For 12 crystals that contain rubidium, the band gaps were calculated with r2SCAN using VASP 6.6.1, and the results are collected in the following table. The crystal structures used here had been relaxed beforehand with PBEsol. The mean atomic mass given in the table is not a calculated result but follows directly from the chemical formula.

\begin{tabular}{lrr}
\hline
crystal & band gap (eV) & mean atomic mass (u) \\
\hline
CsRb3 (Fm-3m) & 0.0 & 97 \\
Rb2CdSnIBr5 (Pmmm) & 0.0 & 93 \\
Rb2Pd3Se4 (Fddd) & 1.1 & 90 \\
Rb2Tl2BrCl5 (I4mm) & 1.0 & 84 \\
Rb2SeI3Cl3 (R3m) & 1.6 & 82 \\
RbLuS2 (R-3m) & 2.6 & 81 \\
Rb4AsF (R-3m) & 0.4 & 73 \\
Rb2CuBiCl6 (Fm-3m) & 1.2 & 66 \\
Rb2ClF (P4/mmm) & 5.5 & 56 \\
Rb2YCuCl6 (Fm-3m) & 2.9 & 54 \\
RbLiF2 (C2/c) & 7.3 & 33 \\
RbClO4 (Cmcm) & 6.3 & 31 \\
\hline
\end{tabular}

Averaged over the 3 crystals that contain fluorine, the band gap is 4.4 eV, compared with 1.9 eV for the others. In these crystals, a larger band gap generally goes along with a lower mean atomic mass. Comparing Rb2Pd3Se4 with Rb4AsF shows a departure from the tendency: Rb2Pd3Se4 has the larger band gap (1.1 eV versus 0.4 eV) but the higher mean atomic mass (90 u versus 73 u).